# Calculated surface energy and work function, films that contain tantalum

For 8 films that contain tantalum, the surface energy and work function were calculated with r2SCAN using the unnamed code. The results are tabulated below.

| crystal | crystal structure | film | surface energy (J/m²) | work function (eV) |
|---|---|---|---|---|
| TiTaAlC(11-20) | P6_3mc | 7.7 Å | 2.9 | 3.4 |
| Ta8W(100) | I4/mmm | 14.7 Å | 2.7 | 3.8 |
| TiTaNbC3(11-20) | P3m1 | 7.7 Å | 3.5 | 3.8 |
| HfTa2NbC4(010) | C2/m | 6.3 Å | 3.5 | 3.9 |
| TiTaSi4(110) | F222 | 8.3 Å | 2.6 | 4.2 |
| ZrTa2C3(10-10) | P-3m1 | 8.3 Å | 3.7 | 4.5 |
| TaMoN(101) | P4/nmm | 11.4 Å | 3.4 | 4.7 |
| TaPd8(100) | I4/mmm | 8.2 Å | 2.0 | 4.7 |

- ZrTa2C3(10-10) came out with the highest surface energy (3.7 J/m²), while TaPd8(100) had the lowest surface energy (2.0 J/m²).
- The work function and the surface energy did not follow each other in any clear way here.
- For the 4 crystals that contain carbon, the mean surface energy came to 3.4 J/m². For the remaining crystals it came to 2.7 J/m².